Calculated Fermi velocity, density of states near the Fermi level, maximum zone-centre phonon frequency without LO shift and formation energy for crystals of the CsCl type

For 11 crystals of the CsCl type we computed the Fermi velocity, density of states near the Fermi level, maximum zone-centre phonon frequency without LO shift and formation energy with optB88-vdW in SIESTA 5.4.2, and the results are collected in the table.

| crystal | mean Fermi velocity (×10⁵ m/s) | DOS within 0.2 eV of the Fermi level (states/eV per atom) | max. phonon at Γ, no LO shift (cm⁻¹) | formation energy (eV/atom) |
|---|---|---|---|---|
| ZnFe | 3.04 | 1.05 | 309.6 | 0.09 |
| CdCu | 14.18 | 0.26 | 163.4 | 0.06 |
| MnZn | 2.98 | 0.59 | 257.1 | 0.05 |
| ZnAg | 14.77 | 0.25 | 131.5 | −0.04 |
| ZnCu | 13.80 | 0.24 | 191.4 | −0.12 |
| MgCu | 11.84 | 0.30 | 243.6 | −0.13 |
| VMo | 6.75 | 0.69 | 285.7 | −0.13 |
| GaCo | 2.61 | 0.66 | 193.8 | −0.18 |
| ZrZn | 3.26 | 0.32 | 164.1 | −0.28 |
| TiCo | 3.13 | 1.21 | 206.2 | −0.44 |
| AlNi | 7.42 | 0.42 | 260.4 | −0.67 |

In this table the formation energy and the density of states near the Fermi level show no clear relation to each other. The formation energy spans the range from −0.67 eV/atom for AlNi to 0.09 eV/atom for ZnFe.